Density and lattice parameter a of crystals of space group Imm2 that contain tellurium

The numbers below are calculated, not measured. They give density and lattice parameter a for 10 crystals of space group Imm2 that contain tellurium, from PBE+D3(BJ) runs in VASP. The mean atomic mass follows from the formula alone. The calculations don't give it.

```
crystal   density (g/cm³)  a (Å)  mean atomic mass (u)
In2Te3               5.77   4.37                122.49
TaWTeSe3             9.29   3.41                121.55
ReWTeSe3             9.63   3.39                122.43
WMoTeSe3             8.52   3.34                107.38
W2TeSe3              9.64   3.34                122.03
Mo2TeSe3             7.38   3.33                 92.74
Nb2TeS3              5.50   3.32                 68.27
VTeBrCl              4.92   3.26                 73.47
WMoTeS3              7.25   3.24                 83.93
V2TeS3               4.98   3.13                 54.28
```

Density and mean atomic mass tend to go together. Where the density is higher, the mean atomic mass is usually higher too. The trend breaks for TaWTeSe3 and In2Te3. Their densities are 9.29 g/cm³ and 5.77 g/cm³, their mean atomic masses 121.55 u and 122.49 u. So TaWTeSe3 has the higher density but a lower mean atomic mass. The atoms of In2Te3 are heavier, but In2Te3 is still less dense than TaWTeSe3. Each atom takes more room, 35.3 Å³ against 21.7 Å³. That explains it.

Keep in mind that some of these crystals exist only on paper. The calculations do not tell us whether all of them can be made.